### Results for point defects in crystals that contain tantalum: change in volume per atom and distance to the site's neighbours

For this sheet I ran PBEsol calculations in VASP on 15 point defects in crystals that contain tantalum. The table gives the resulting change in volume per atom and distance to the site's neighbours.

```
crystal,crystal structure,defect,change in volume (%),mean distance to neighbours (Å)
Ba2ScTaO6,Pmm2,"N-doped, cell of 40 atoms",0.2,1.97
MgTa2O6,P4_2/mnm,"Nb-doped, cell of 36 atoms",-0.1,1.98
TaNbO5,P2_1/m,10% N,0.7,2.07
Ta2NbN3,P-6,"Zr-doped, cell of 36 atoms",0.5,2.10
ScTaO4,I-4m2,25% F,4.3,2.16
Ta2O5,Pmmn,25% In,3.8,2.21
Ta3W3N4,P4mm,12.5% O,0.2,2.21
Ta2NbC3,I4/mmm,"B-doped, cell of 30 atoms",0.5,2.24
TaWN2,Pmm2,12.5% O,1.2,2.27
TaNb3As2P2,C2,25% Se,1.3,2.59
TaAs,I4_1md,"Ge-doped, cell of 36 atoms",0.0,2.61
K2TaNbO6,Pm,16.7% P,32.4,2.75
Ta4GaSe8,F-43m,25% Nb,0.2,2.76
Ta,bcc,"Nb-doped, cell of 32 atoms",0.0,2.83
Sc3Ta3Al2N2,Amm2,"Ga-doped, cell of 30 atoms",-0.4,2.94
```

Among these crystals, the distance to the site's neighbours of Ga-doped Sc3Ta3Al2N2 is largest, at 2.94 Å, while that of N-doped Ba2ScTaO6 is smallest, at 1.97 Å. No clear tendency links the change in volume per atom to the distance to the site's neighbours among these crystals. Although K2TaNbO6 with 16.7% P and Ta4GaSe8 with 25% Nb have nearly equal distances to the site's neighbours, 2.75 Å and 2.76 Å, their changes in volume per atom of 32.4 % and 0.2 % are clearly different.